**Point defects in crystals that contain antimony: defect formation energy, maximum shift of a host atom and outward shift of the neighbours**

Here are 14 point defects in crystals that contain antimony, and for each one we've got the defect formation energy, maximum shift of a host atom and outward shift of the neighbours, computed with r2SCAN using the unnamed plane-wave code.

| crystal | crystal structure | defect | defect formation energy (eV) | max. shift of a host atom (Å) | mean outward shift of neighbours (Å) |
|---|---|---|---|---|---|
| In2Ni9Sb | P4/mmm | In-on-Ni antisite (site 4 of 4), cell of 48 atoms | 0.9 | 0.2 | 0.082 |
| AlBSb2 | R3m | Al vacancy, cell of 27 atoms | 1.1 | 0.4 | −0.314 |
| ZnSnSbAs | R3m | As vacancy, cell of 27 atoms | 1.5 | 0.7 | 0.368 |
| Ga4In3Sb6As | Cm | As-on-Ga antisite (site 1 of 4), cell of 28 atoms | 1.5 | 0.2 | 0.095 |
| In7Sb2As5 | Immm | In vacancy (site 3 of 4), cell of 27 atoms | 1.7 | 0.1 | 0.080 |
| Na4Mg4Sb3P | Cm | Na vacancy (site 4 of 4), cell of 47 atoms | 1.9 | 0.3 | −0.058 |
| GaIn3SbP3 | R3m | Sb-on-Ga antisite, cell of 32 atoms | 1.9 | 0.4 | 0.224 |
| Ta2AgSb3 | P-4m2 | Sb vacancy (8-fold site), cell of 23 atoms | 2.8 | 0.4 | −0.164 |
| FeSbO4 | I-4m2 | O vacancy (next to 2 Fe and 1 Sb), cell of 35 atoms | 3.4 | 0.2 | 0.033 |
| Y8SbAs3Te4 | R-3m | Te vacancy (site 1 of 2), cell of 31 atoms | 3.9 | 0.1 | −0.108 |
| Al6InSb7 | R3m | Sb vacancy (site 6 of 7), cell of 41 atoms | 3.9 | 0.8 | −0.276 |
| ScNiSb | half-Heusler | Ni-on-Sb antisite, cell of 24 atoms | 3.9 | 0.0 | −0.012 |
| Ba2AlSbO6 | P4/mmm | O vacancy (next to 2 Sb), cell of 29 atoms | 4.0 | 0.1 | −0.068 |
| TaGa2SbO8 | Cmmm | O vacancy (next to 2 Ga and 1 Ta), cell of 23 atoms | 5.8 | 0.5 | 0.304 |

Between outward shift of the neighbours and defect formation energy there's no clear relation in this table. The range of defect formation energy runs from 0.9 eV for the In-on-Ni antisite in In2Ni9Sb up to 5.8 eV for the O vacancy in TaGa2SbO8.

The defect energies are for neutral defects, with atoms exchanged with the pure elements.